The following table holds volume per atom and bulk modulus of 12 crystals that contain indium, as computed with PBE+D3(BJ) in CP2K. The mean atomic mass follows from the formula of each crystal and is no output of the calculations.

| crystal | structure | volume per atom (Å³) | bulk modulus (GPa) | mean atomic mass (u) |
|---|---|---|---|---|
| GaIn2N3 | I-4m2 | 14.4 | 141.0 | 57 |
| AlInAsP | Pmm2 | 24.2 | 69.1 | 62 |
| InBAs2 | P-4m2 | 20.4 | 76.2 | 69 |
| InP | wurtzite | 25.8 | 64.7 | 73 |
| Al2GaInSb2As2 | Fmm2 | 27.3 | 56.8 | 79 |
| InAs | rock salt | 22.9 | 69.9 | 95 |
| AlGaIn2Sb4 | I-4 | 32.0 | 47.0 | 102 |
| GaInSb2 | P-4m2 | 32.2 | 45.0 | 107 |
| GaInSb2 | P3m1 | 32.3 | 44.0 | 107 |
| InTe | C2/m | 31.0 | 28.9 | 121 |
| In2Te5 | I4/m | 34.0 | 22.6 | 124 |
| InBi | zinc blende | 39.0 | 34.5 | 162 |

The table shows the volume per atom mostly running against the bulk modulus: higher bulk modulus, smaller volume per atom. GaInSb2 (P-4m2) and InTe do not fit the tendency. With the higher bulk modulus (45.0 GPa against 28.9 GPa), GaInSb2 (P-4m2) still has the larger volume per atom (32.2 Å³ against 31.0 Å³).